This page collects 16 crystals that contain manganese together with their net spin moment per atom and Fermi velocity, which we calculated with LDA using CP2K. Before these calculations, all structures were relaxed with PBEsol. The mean atomic mass in the table was not calculated but simply worked out from each formula.

| crystal | structure | mean atomic mass (u) | net moment per atom (μB) | mean Fermi velocity (×10⁵ m/s) |
|---|---|---|---|---|
| MnCo2Sb | Heusler | 73.6 | 1.488 | 4.19 |
| MnFeNi2 | Pmmm | 57.0 | 1.383 | 2.38 |
| MnFe2Co | P4mm | 56.4 | 2.017 | 2.27 |
| MnGa | P4/mmm | 62.3 | 1.262 | 5.16 |
| MnFeSeS | R3m | 55.5 | 1.260 | 2.99 |
| MnTe | NiAs type | 91.3 | 0.000 | 3.29 |
| MnCoNi2 | Pmmm | 57.8 | 1.393 | 2.26 |
| Mn3Ge | Cu3Au type | 59.4 | 1.315 | 1.88 |
| MnFe | CsCl type | 55.4 | 1.603 | 3.40 |
| CaMnBiBr | Pmm2 | 96.0 | 1.233 | 1.95 |
| MnCo2Si | Heusler | 50.2 | 1.250 | 5.27 |
| MnO | P4_2/mmc | 35.5 | 1.690 | 2.85 |
| Mn3Ga | I4/mmm | 58.6 | 0.426 | 2.91 |
| MnFeCo2 | P2/m | 57.2 | 2.148 | 2.66 |
| MnFeCoNi | Pmm2 | 57.1 | 0.947 | 2.28 |
| MnZn | CsCl type | 60.2 | 1.469 | 3.26 |

No clear trend links the mean atomic mass to the Fermi velocity in the data shown here. The highest Fermi velocity in the table belongs to MnCo2Si (5.27 ×10⁵ m/s), and the lowest to Mn3Ge (1.88 ×10⁵ m/s).